**Table of surface energy and mean nearest-neighbour distance: films with (11-20) faces**

This table holds calculated surface energy and mean nearest-neighbour distance for 11 films with (11-20) faces. The method is PET-OMat-S, and the program is UPET.

```json
[
  {"crystal": "CdSnTe3(11-20)", "crystal structure": "R3m", "film": "6.5 Å", "surface energy (J/m²)": 0.2, "mean nearest-neighbour distance (Å)": 2.800},
  {"crystal": "GaN(11-20)", "crystal structure": "R-3m", "film": "7.9 Å", "surface energy (J/m²)": 1.4, "mean nearest-neighbour distance (Å)": 1.710},
  {"crystal": "Ga4InSb5(11-20)", "crystal structure": "R3m", "film": "6.7 Å", "surface energy (J/m²)": 0.4, "mean nearest-neighbour distance (Å)": 2.704},
  {"crystal": "Zn5Se4S(11-20)", "crystal structure": "R3m", "film": "8.0 Å", "surface energy (J/m²)": 0.3, "mean nearest-neighbour distance (Å)": 2.393},
  {"crystal": "CdGeN2(11-20)", "crystal structure": "P3m1", "film": "6.6 Å", "surface energy (J/m²)": 0.5, "mean nearest-neighbour distance (Å)": 1.917},
  {"crystal": "Al4InSb5(11-20)", "crystal structure": "R3m", "film": "4.5 Å", "surface energy (J/m²)": 0.4, "mean nearest-neighbour distance (Å)": 2.664},
  {"crystal": "CoAg(11-20)", "crystal structure": "WC type", "film": "8.0 Å", "surface energy (J/m²)": 0.9, "mean nearest-neighbour distance (Å)": 2.483},
  {"crystal": "FeNi(11-20)", "crystal structure": "WC type", "film": "7.4 Å", "surface energy (J/m²)": 2.4, "mean nearest-neighbour distance (Å)": 2.434},
  {"crystal": "TiAs(11-20)", "crystal structure": "NiAs type", "film": "3.6 Å", "surface energy (J/m²)": 0.9, "mean nearest-neighbour distance (Å)": 2.513},
  {"crystal": "Co2NiSi6(11-20)", "crystal structure": "P-3m1", "film": "7.6 Å", "surface energy (J/m²)": 1.5, "mean nearest-neighbour distance (Å)": 2.303},
  {"crystal": "CdTe(11-20)", "crystal structure": "wurtzite", "film": "7.0 Å", "surface energy (J/m²)": 0.2, "mean nearest-neighbour distance (Å)": 2.812}
]
```

By and large, the crystals with the higher surface energy are those with the smaller mean nearest-neighbour distance. Against this tendency, the surface energy of FeNi(11-20) exceeds that of CdGeN2(11-20) (2.4 J/m² against 0.5 J/m²), while its mean nearest-neighbour distance is larger: 2.434 Å against 1.917 Å. For the 3 crystals that contain cadmium, the mean surface energy comes to 0.3 J/m². The remaining crystals give 1.0 J/m².